# Results for crystals of space group P-6m2 that contain nitrogen, densities of states near the Fermi level

Calculated here with r2SCAN in VASP: densities of states near the Fermi level of 9 crystals of space group P-6m2 that contain nitrogen, one row per crystal. For the structures, a prior LDA relaxation was used. Unlike the other columns, the mean atomic mass was not obtained from the calculations. It follows from the formula.

| crystal | DOS within 0.2 eV of the Fermi level (states/eV per atom) | mean atomic mass (u) |
|---|---|---|
| TaCu2BrN2 | 0.677 | 69 |
| NbCu2BrN2 | 0.667 | 55 |
| ZrMoN2 | 0.447 | 54 |
| VCu2BrN2 | 0.427 | 48 |
| ZrNbN2 | 0.366 | 53 |
| ZrTiN2 | 0.251 | 42 |
| ZrHfN2 | 0.236 | 74 |
| Nb2VN3 | 0.115 | 46 |
| TaNbN2 | 0.050 | 75 |

For this set, density of states near the Fermi level shows no obvious dependence on mean atomic mass. Among the 3 crystals that contain bromine, the mean density of states near the Fermi level comes to 0.590 states/eV per atom, while the others have a mean of 0.244 states/eV per atom.

The highest density of states near the Fermi level in the table belongs to TaCu2BrN2 (0.677 states/eV per atom), the lowest density of states near the Fermi level to TaNbN2 (0.050 states/eV per atom). Each step down the group increases the density of states near the Fermi level, as the series VCu2BrN2 0.427 states/eV per atom, NbCu2BrN2 0.667 states/eV per atom, TaCu2BrN2 0.677 states/eV per atom shows. Calculations of this type leave open whether all these crystals can be made, and a number of them exist only on paper.